We start with 8 films with (11-20) faces. Their minimum direct gap, ionisation energy and electron affinity were calculated with HSE03 in VASP 6.6.1, and the table shows the results. The structures themselves come from an earlier relaxation with PBEsol, not from the method used for the properties.

```
crystal            crystal structure                    film  minimum direct gap (eV)  ionisation energy (eV)  electron affinity (eV)
Al4GaP5(11-20)                   R3m                   5.8 Å                    0.924                   5.944                   5.060
CdO(11-20)                  wurtzite                   7.3 Å                    1.720                   6.683                   4.999
AlInP2(11-20)                    R3m                   8.0 Å                    2.262                   5.856                   3.928
SrCaAl4Si4(11-20)                  –  8 Å, Ca at the surface                    1.243                   4.162                   3.337
Mg2BrCl3(11-20)                P-6m2                  10.8 Å                    4.024                   7.330                   3.330
MgZnO2(11-20)                   P3m1                   8.2 Å                    3.371                   6.568                   3.207
Zn3BeSeS3(11-20)                P3m1                   9.4 Å                    3.435                   6.284                   2.849
Tl3IBr2(11-20)                 P-6m2                   9.1 Å                    2.861                   5.451                   2.590
```

As a rule, though not without exceptions, the crystals whose minimum direct gap is larger have a smaller electron affinity. One exception is worth pointing out: Mg2BrCl3(11-20) has a larger minimum direct gap than Tl3IBr2(11-20) (4.024 eV against 2.861 eV), but its electron affinity is larger, 3.330 eV compared with 2.590 eV. Al4GaP5(11-20) stands out with the largest electron affinity in the table (5.060 eV), while the smallest electron affinity belongs to Tl3IBr2(11-20) (2.590 eV).